Calculations with PBE, run in GPAW, provide the minimum direct gaps of the 18 crystals that contain sulfur listed below. The underlying structures are those obtained from an earlier relaxation with r2SCAN. The mean atomic mass is not a result of the calculations but follows directly from the chemical formula.

| crystal | mean atomic mass (u) | minimum direct gap (eV) |
|---|---|---|
| Cs4Au6S5 (P31m) | 124.9 | 2.351 |
| PbS (P6_3mc) | 119.6 | 1.057 |
| Tl3AsS3 (R3m) | 112.0 | 1.119 |
| Au3AsS3 (R3m) | 108.9 | 0.771 |
| Cd3Pb3SeS5 (P3m1) | 99.8 | 0.942 |
| CdPbS2 (P3m1) | 95.9 | 1.880 |
| CdHgS2 (Pmn2_1) | 94.3 | 0.280 |
| BaS (NiAs type) | 84.7 | 2.340 |
| Cd2SeS (P3m1) | 84.0 | 0.710 |
| GeSnSeS (R3m) | 75.6 | 0.372 |
| InS (I4/mcm) | 73.4 | 0.198 |
| Zn3Cd2HgS6 (P3m1) | 67.8 | 0.835 |
| GaIn3S4 (I-42m) | 67.8 | 0.187 |
| Mg2TeS (P4/mmm) | 52.1 | 1.262 |
| ZnS (P4_2/mnm) | 48.7 | 2.291 |
| MgZn3S4 (Pm) | 43.6 | 2.382 |
| Mg2SeS (P3m1) | 39.9 | 2.717 |
| Na3LiZn2S4 (Imm2) | 33.5 | 1.628 |

The minimum direct gap and the mean atomic mass show no evident connection across these crystals.